The table below lists the effective electron mass and band gap of 12 crystals that contain lithium. All values were calculated with PBE+D3 in CP2K. All structures used here were first relaxed with PBEsol. Keep in mind that these calculations say nothing about whether each crystal can be made. Some of them are known only from calculations.

```
crystal     structure  electron mass (mₑ)  band gap (eV)
CsLiPb2Br6     P4/mmm               0.194          1.444
NaLiAg6I8       F-43m               0.222          1.859
BaLiGaP2        I-4m2               0.271          0.392
BaSrLi2Br6     P4/mmm               0.300          3.297
Na2Li2SeO         R3m               0.311          1.596
Na2Li2SO          R3m               0.378          2.268
BaSrLi2H6      P4/mmm               0.379          1.955
Li2GeO3        Cmc2_1               0.531          3.740
BaSrLi2Cl6     P4/mmm               0.544          4.490
KLiS2            P3m1               0.611          1.378
Li8PbO6           R-3               0.676          2.690
RbLiS2           P3m1               0.692          1.393
```

Looking at the effective electron mass column, the largest value is 0.692 mₑ for RbLiS2 and the smallest is 0.194 mₑ for CsLiPb2Br6. We see no clear trend connecting the effective electron mass to the band gap here. The 3 crystals that contain sulfur have a mean effective electron mass of 0.560 mₑ, compared with 0.381 mₑ for the others.